The data set covers 14 iron-doped crystals that contain germanium. For each of them the distance to the site's neighbours, substitution energy and change in volume per atom were calculated in UPET with PET-OMat-S, and the results are listed in the table.

| crystal | crystal structure | defect | mean distance to neighbours (Å) | substitution energy (eV) | change in volume (%) |
|---|---|---|---|---|---|
| Si2GeN4 | Pm | Fe-doped, cell of 28 atoms | 1.8281 | 4.9 | 1.38 |
| ZnGeN2 | P3m1 | Fe-doped, cell of 36 atoms | 1.9969 | 1.0 | −0.38 |
| CdGeP2 | I-42d | Fe-doped, cell of 32 atoms | 2.1851 | 0.9 | −1.34 |
| YCo2Ge2 | I4/mmm | Fe-doped, cell of 25 atoms | 2.3248 | 0.3 | 0.16 |
| Si2Ge3Sn | P3m1 | Fe-doped, cell of 24 atoms | 2.3479 | 1.0 | −3.76 |
| ZnGeAs2 | I-42d | Fe-doped, cell of 32 atoms | 2.3487 | 1.3 | −1.06 |
| GeSnSe4 | I-4 | Fe-doped, cell of 30 atoms | 2.3567 | 1.2 | −2.75 |
| SiGe | P-6m2 | Fe-doped, cell of 36 atoms | 2.3699 | 2.1 | 0.03 |
| LaNi2Ge2 | I4/mmm | Fe-doped, cell of 25 atoms | 2.3978 | 0.6 | 0.33 |
| Ge | P6_3/mmc | Fe-doped, cell of 48 atoms | 2.3987 | 2.0 | −0.39 |
| Ni8Ge | I4/mmm | Fe-doped, cell of 27 atoms | 2.4930 | −0.2 | 0.39 |
| PdPtSiGe | Pm | Fe-doped, cell of 32 atoms | 2.6466 | 0.8 | −1.50 |
| Pt2SiGe | Pmc2_1 | Fe-doped, cell of 32 atoms | 2.6469 | 0.6 | −1.59 |
| CoGe | P2_13 | Fe-doped, cell of 32 atoms | 2.6558 | 0.2 | 0.04 |

There is no evident connection between the substitution energy and the change in volume per atom of the crystals listed here. Of all entries, Fe-doped Si2GeN4 has the largest change in volume per atom, at 1.38 %, while Fe-doped Si2Ge3Sn has the smallest change in volume per atom, at −3.76 %.

The defects considered here are neutral, with energies given for atoms exchanged with the pure elements.